For 17 crystals that contain phosphorus, the formation energy and maximum zone-centre phonon frequency without LO shift were calculated with PET-MAD-S 1.6, using UPET, and are collected in the table below.

| crystal | structure | formation energy (eV/atom) | max. phonon at Γ, no LO shift (cm⁻¹) |
|---|---|---|---|
| ZnAgP | half-Heusler | -0.0140 | 176 |
| Zn3AsP | Cmme | -0.0773 | 303 |
| In8Sb3As2P3 | P3m1 | -0.2747 | 313 |
| LiBiPCl | Pmn2_1 | -0.9063 | 332 |
| AlIn4As4P | R3m | -0.4106 | 366 |
| ScTaP2 | P-3m1 | -1.1758 | 435 |
| Al4Ga4SbP7 | Pm | -0.5597 | 449 |
| CdPdP4 | Pc | -0.2011 | 456 |
| Hf3Si3P8 | Imm2 | -0.4068 | 505 |
| K5PS4Cl2 | Amm2 | -1.5106 | 532 |
| Be3GaBi2P | P-6m2 | 0.2279 | 592 |
| Al5B2As5P2 | R3m | -0.3373 | 623 |
| Al2Ga2PN3 | Pm | -0.8206 | 663 |
| AlInBP3 | Cm | -0.3228 | 664 |
| Hf3Ga2PC4 | R3m | -0.3268 | 771 |
| B2PN | P3m1 | -0.3107 | 1001 |
| ZrPN3 | Amm2 | -1.0228 | 1090 |

The highest formation energy belongs to Be3GaBi2P, at 0.2279 eV/atom. The lowest formation energy belongs to K5PS4Cl2, at -1.5106 eV/atom. Sorting the crystals by maximum zone-centre phonon frequency without LO shift leaves the formation energy without any clear order, so the two appear unrelated in this set.